Below are density, volume per atom and minimum direct gap of 14 crystals of space group R-3. The values come from PBEsol calculations run in VASP. Mean atomic mass is not a calculated result. It follows from the formula.

| crystal | mean atomic mass (u) | density (g/cm³) | volume per atom (Å³) | minimum direct gap (eV) |
|---|---|---|---|---|
| IClO | 59 | 3.9 | 25.368 | 1.4 |
| LaCu3S3 | 61 | 5.6 | 18.118 | 1.4 |
| KBrF6 | 29 | 3.2 | 15.138 | 3.9 |
| LaTaSn2O6 | 65 | 7.2 | 14.995 | 2.5 |
| Sc2TeO6 | 35 | 4.0 | 14.640 | 2.9 |
| Ba2SrSeO6 | 54 | 6.1 | 14.525 | 2.7 |
| Sc2SnPbO6 | 51 | 6.0 | 14.089 | 3.3 |
| Ca3WO6 | 40 | 4.8 | 13.771 | 3.4 |
| SnSiO3 | 39 | 4.8 | 13.471 | 3.0 |
| LaCuC2O6 | 32 | 4.6 | 11.713 | 1.1 |
| YAl3O6 | 27 | 4.0 | 10.943 | 5.0 |
| LiVF3 | 23 | 3.8 | 10.141 | 2.1 |
| MgMnO3 | 25 | 4.4 | 9.582 | 1.9 |
| NbBiH2O6 | 40 | 7.0 | 9.497 | 1.4 |

LaTaSn2O6 has the highest density, 7.2 g/cm³. KBrF6 has the lowest, 3.2 g/cm³. As a rule, the density is higher in crystals whose mean atomic mass is higher. IClO and SnSiO3 go against this tendency. IClO has the higher mean atomic mass (59 u against 39 u), yet its density is lower: 3.9 g/cm³ against 4.8 g/cm³. Why IClO is less dense than SnSiO3 even with heavier atoms: each atom of IClO has 25.368 Å³, each atom of SnSiO3 only 13.471 Å³. As density is mean atomic mass over volume per atom, that accounts for it. For the 3 crystals that contain tin, the mean density comes to 6.0 g/cm³. The other crystals give 4.7 g/cm³.